Crystals of space group Cm: formation energy, density and mean nearest-neighbour distance

For 6 crystals of space group Cm, the formation energy, density and mean nearest-neighbour distance were calculated with PBEsol. The calculations were run in GPAW 26.7.0, and the results are collected in the table. The mean atomic mass is derived from the formula of each crystal rather than calculated.

```
crystal	formation energy (eV/atom)	mean atomic mass (u)	density (g/cm³)	mean nearest-neighbour distance (Å)
Al2GaBSb2As2	-0.045	66	4.8	2.33
ZrSnSe2S2	-0.870	72	4.9	2.57
AlGaIn8As10	-0.228	88	5.4	2.56
Ge2Sn	0.040	88	5.5	2.52
Ge5SnC6	0.473	46	6.1	1.99
AuHgPbP2	-0.032	133	10.1	2.50
```

Crystals with a higher formation energy tend to have a smaller mean nearest-neighbour distance. This does not hold for every pair. Ge2Sn has a higher formation energy than Al2GaBSb2As2 (0.040 eV/atom against -0.045 eV/atom), but a larger mean nearest-neighbour distance (2.52 Å against 2.33 Å). The highest formation energy in the table is found for Ge5SnC6 (0.473 eV/atom), the lowest for ZrSnSe2S2 (-0.870 eV/atom).